**Arsenic-doped crystals: maximum gap near the Fermi level and substitution energy**

The following table gives calculated values of maximum gap near the Fermi level and substitution energy for 12 arsenic-doped crystals. All values were obtained with PBE+D3(BJ) in GPAW.

| crystal | crystal structure | defect | max. gap near the Fermi level (eV) | substitution energy (eV) |
|---|---|---|---|---|
| Mo2TeS3 | P3m1 | As-doped, cell of 24 atoms | 0.2 | 0.413 |
| WTeSe | P6_3mc | As-doped, cell of 24 atoms | 0.6 | 0.625 |
| Mo2TeSe3 | P3m1 | As-doped, −3% biaxial strain in the (0001) plane, cell of 24 atoms | 0.5 | 1.395 |
| W2Mo2Se7S | Pm | As-doped, cell of 24 atoms | 0.5 | 1.449 |
| SbSeI | Pnma | As-doped, cell of 24 atoms | 1.0 | 1.450 |
| W2SeS3 | P-3m1 | As-doped, cell of 36 atoms | 0.6 | 1.492 |
| GaSe | R3m | As-doped, −1% biaxial strain in the (0001) plane, cell of 28 atoms | 0.7 | 1.495 |
| Sb4Se3S3 | Pm | As-doped, cell of 40 atoms | 0.7 | 1.532 |
| W3MoSe4S4 | Cm | As-doped, cell of 24 atoms | 0.6 | 1.532 |
| SnSeS | P3m1 | As-doped, cell of 27 atoms | 0.3 | 1.602 |
| WSeS | P-3m1 | As-doped, +1.5% biaxial strain in the (0001) plane, cell of 24 atoms | 0.4 | 1.974 |
| ZrHfS4 | P2/m | As-doped, +2% biaxial strain in the (100) plane, cell of 24 atoms | 0.4 | 2.760 |

Of the crystals listed, As-doped ZrHfS4 has the highest substitution energy, at 2.760 eV, and As-doped Mo2TeS3 the lowest substitution energy, at 0.413 eV. Within this set of crystals, the maximum gap near the Fermi level does not appear to depend on the substitution energy in any systematic way. Although the substitution energy of As-doped W2Mo2Se7S (1.449 eV) is close to that of As-doped SbSeI (1.450 eV), their maximum gap near the Fermi level differs markedly: 0.5 eV against 1.0 eV. Of the crystals in the table, 3 contain tellurium. Their mean substitution energy is 0.811 eV, while that of the remaining crystals is 1.698 eV. All defects are taken to be neutral. Their energies are given for atoms exchanged with the pure elements.